### Crystals that contain tungsten and their elastic constant C44, density and shear modulus

This table covers 10 crystals that contain tungsten. For each, it gives the elastic constant C44, density and shear modulus. We calculated them with rVV10 in the unnamed plane-wave code.

| crystal | structure | C44 (GPa) | density (g/cm³) | shear modulus (GPa) |
|---|---|---|---|---|
| TaWTe4 | P-6m2 | 14.42 | 8.827 | 24 |
| W3MoSe8 | P-6m2 | 14.33 | 8.286 | 33 |
| WMoTe2Se2 | P-6m2 | 15.17 | 8.040 | 30 |
| NbWSe4 | P-6m2 | 10.47 | 7.413 | 27 |
| WS2 | R3m | 14.47 | 7.391 | 38 |
| TaWS4 | P-6m2 | 10.09 | 7.066 | 32 |
| TaWS4 | P-3m1 | 9.53 | 7.057 | 31 |
| WMoSe2S2 | P-6m2 | 14.09 | 6.977 | 35 |
| W3MoS8 | P-6m2 | 14.21 | 6.729 | 38 |
| WMoS4 | P-6m2 | 14.05 | 6.081 | 37 |

The shear modulus tends to fall as the density rises. When the density is higher, the shear modulus is mostly lower. WS2 and WMoSe2S2 break the pattern. The density is 7.391 g/cm³ for WS2 and 6.977 g/cm³ for WMoSe2S2. The shear modulus is 38 GPa for WS2 and 35 GPa for WMoSe2S2, so that of WS2 is higher. We can split the table in two. The 6 crystals that contain sulfur average 35 GPa in shear modulus. The others average 28 GPa.